**Point defects in crystals that contain oxygen compared by change in volume per atom and distance to the site's neighbours**

This entry covers 10 point defects in crystals that contain oxygen. Their change in volume per atom and distance to the site's neighbours come from GFN1-xTB calculations run in tblite 0.8.0.

| crystal | crystal structure | defect | change in volume (%) | mean distance to neighbours (Å) |
|---|---|---|---|---|
| Ga3InO6 | Cm | 8.33% Si | 0.97 | 1.6603 |
| TiO | Pm-3m | F-doped, cell of 24 atoms | 2.30 | 2.3165 |
| AlGa3O6 | R3 | In-doped, cell of 40 atoms | 2.62 | 2.2099 |
| TiO2 | P4_2/mnm | In-doped, +1.2% biaxial strain in the (001) plane, cell of 24 atoms | 2.62 | 2.1520 |
| Ga2O3 | C2/m | 8.33% Ge | 2.25 | 1.7763 |
| MgGa2O4 | spinel | Li-doped, cell of 28 atoms | −0.57 | 2.0110 |
| RuO2 | P4_2/mnm | Sn-doped, cell of 24 atoms | 2.39 | 2.1715 |
| IrRu3O8 | Pmmm | 6.25% N | 0.06 | 1.9058 |
| Ti4O5 | I4/m | Cd-doped, cell of 36 atoms | 0.51 | 2.5219 |
| Ti2O | CdI2 type | F-doped, cell of 27 atoms | 0.97 | 2.2132 |

In-doped AlGa3O6 and F-doped Ti2O have nearly the same distance to the site's neighbours (2.2099 Å and 2.2132 Å) but clearly different changes in volume per atom (2.62 % and 0.97 %). No clear link between the distance to the site's neighbours and the change in volume per atom shows up in these results.